# Crystals of four elements, calculated effective electron mass, effective hole mass and minimum direct gap

For 8 crystals of four elements, effective electron mass, effective hole mass and minimum direct gap were calculated with PBE+U, using SIESTA. All geometries come from an earlier relaxation with PBE. Mean atomic mass is fixed by the formula, so it is not a result of these calculations.

```
crystal,structure,electron mass (mₑ),hole mass (mₑ),minimum direct gap (eV),mean atomic mass (u)
Sr2CaTi2O7,I4mm,0.7,1.31,2.71,35
HfTi2GeO8,Imm2,0.8,1.94,1.71,40
SrTi2SnO6,P4mm,1.0,0.68,2.75,40
Li2NbBiO6,R-3,0.8,2.29,1.45,41
MgGeSn2O6,R3,0.8,1.91,2.10,43
Zr2HfSiO8,Cmm2,1.0,2.14,2.42,43
Zr2HfGeO8,Imm2,0.6,1.89,1.96,47
ZrTi2Pb3O9,Cmm2,0.4,0.59,2.93,64
```

The minimum direct gap and the effective hole mass tend to move in opposite directions: a larger minimum direct gap mostly comes with a smaller effective hole mass. Zr2HfSiO8 does not fit this trend. Its minimum direct gap is larger than that of Zr2HfGeO8 (2.42 eV against 1.96 eV), yet its effective hole mass is larger (2.14 mₑ against 1.89 mₑ).